**Calculated formation energy and minimum direct gap for crystals of space group P-3m1**

For 14 crystals of space group P-3m1, formation energy and minimum direct gap as calculated with r2SCAN+rVV10 using the unnamed plane-wave code.

\begin{tabular}{lrr}
\hline
crystal & formation energy (eV/atom) & minimum direct gap (eV) \\
\hline
SnPb2Se3 & -0.5931 & 0.169 \\
TiSnS4 & -1.0700 & 0.810 \\
Sc2Ge2Se5 & -1.1190 & 0.942 \\
Y2Ge2O5 & -2.2552 & 1.033 \\
Sc2Ge2O5 & -2.2771 & 1.085 \\
Sc4GeTe7 & -1.1562 & 1.204 \\
PtSnSe4 & -0.4351 & 1.208 \\
ZrSnSe4 & -1.0085 & 1.269 \\
Hf2SnSe6 & -1.1764 & 1.369 \\
YAl2N3 & -1.4247 & 1.782 \\
Hf3SnS8 & -1.5626 & 2.065 \\
Sr3Nb2ZnO9 & -3.0627 & 3.548 \\
TiTl4SnF12 & -2.7578 & 4.053 \\
La2O3 & -3.7401 & 4.287 \\
\hline
\end{tabular}

Formation energy is highest for PtSnSe4 (-0.4351 eV/atom) and lowest for La2O3 (-3.7401 eV/atom). On the whole, the higher the formation energy, the smaller the minimum direct gap. Against the trend, PtSnSe4 has a higher formation energy than Sc2Ge2Se5, -0.4351 eV/atom against -1.1190 eV/atom, while its minimum direct gap of 1.208 eV is larger than the 0.942 eV of Sc2Ge2Se5. The 4 crystals that contain oxygen have a mean formation energy of -2.8338 eV/atom, the others -1.2303 eV/atom.